Table of gap between filled and empty levels, distance to the site's neighbours and maximum atomic spin moment for bismuth-doped crystals that contain oxygen

The following table holds the gap between filled and empty levels, distance to the site's neighbours and maximum atomic spin moment of 10 bismuth-doped crystals that contain oxygen. Each value was obtained from an r2SCAN calculation in the unnamed plane-wave code.

| crystal | crystal structure | defect | gap between filled and empty levels (eV) | mean distance to neighbours (Å) | max. spin moment of an atom (μB) |
|---|---|---|---|---|---|
| In2Ge2O7 | C2/m | Bi-doped, cell of 33 atoms | 0.50 | 2.0812 | 0.255 |
| CaTiGeO5 | C2/c | Bi-doped, cell of 32 atoms | 0.46 | 2.0895 | 0.282 |
| ZrGeO4 | P4/nbm | Bi-doped, cell of 24 atoms | 0.23 | 2.0941 | 0.137 |
| TiZnO3 | R3c | Bi-doped, cell of 40 atoms | 0.17 | 2.1406 | 0.142 |
| Cd2SiGeO6 | R3 | Bi-doped, cell of 40 atoms | 0.00 | 2.1928 | 0.136 |
| Sr2SnO4 | Cmce | Bi-doped, cell of 28 atoms | 0.32 | 2.1965 | 0.196 |
| Pb3O4 | Pbam | Bi-doped, cell of 28 atoms | 0.14 | 2.2619 | 0.166 |
| GeNi2O4 | spinel | Bi-doped, cell of 28 atoms | 0.00 | 2.2953 | 1.656 |
| CrReO4 | P-43m | Bi-doped, cell of 48 atoms | 0.20 | 2.4141 | 3.314 |
| CaWO4 | I4_1/a | Bi-doped, cell of 48 atoms | 0.00 | 2.4513 | 0.176 |

- The distance to the site's neighbours and the gap between filled and empty levels broadly run in opposite directions.
- One exception is Bi-doped CrReO4. Its distance to the site's neighbours of 2.4141 Å exceeds the 2.1928 Å of Bi-doped Cd2SiGeO6, but its gap between filled and empty levels (0.20 eV) is larger than that of Bi-doped Cd2SiGeO6 (0.00 eV).
- Bi-doped CaTiGeO5 and Bi-doped ZrGeO4 have nearly the same distance to the site's neighbours, 2.0895 Å and 2.0941 Å. Their gaps between filled and empty levels differ clearly, at 0.46 eV and 0.23 eV.